Crystals that contain arsenic, calculated volume per atom and density

Calculations with WC in SIESTA gave the volume per atom and density shown here. The set covers 12 crystals that contain arsenic. Mean atomic mass is a property of the formula, not an output of the calculations.

```
crystal       structure  volume per atom (Å³)  density (g/cm³)  mean atomic mass (u)
In4Sb3As           Amm2                 33.54              5.6                112.44
In5Sb2As3          Imm2                 31.01              5.6                104.24
Cd2GePbAs4          I-4                 27.72              6.0                100.54
In6SbAs2P3         P31m                 28.12              5.2                 87.79
Ga5InSb3As2P         Cm                 26.46              5.3                 84.13
GaInAsP              Cm                 24.57              4.9                 72.61
CoAs2              Pnnm                 15.39              7.5                 69.59
Ca3SbAs           Pm-3m                 31.84              3.3                 63.38
LaYBe3As4         P-6m2                 22.34              4.6                 61.62
BAs            wurtzite                 13.84              5.1                 42.87
KMgZn3AsO3         Amm2                 16.66              4.2                 42.50
Li4AsH           I4_1/a                 15.00              1.9                 17.28
```

The volume per atom spans from 13.84 Å³ for BAs to 33.54 Å³ for In4Sb3As. In most cases, where the mean atomic mass is higher, the volume per atom is larger. The trend fails for Cd2GePbAs4 against Ca3SbAs. Mean atomic mass: 100.54 u and 63.38 u. Volume per atom: 27.72 Å³ and 31.84 Å³. The volume per atom of Cd2GePbAs4 is smaller despite the higher mean atomic mass. CoAs2 and LaYBe3As4 are another exception. CoAs2 has the higher mean atomic mass, 69.59 u against 61.62 u. Yet its volume per atom is smaller, 15.39 Å³ against 22.34 Å³. Among the 5 crystals that contain antimony, the mean volume per atom is 30.19 Å³. Among the others it is 19.36 Å³.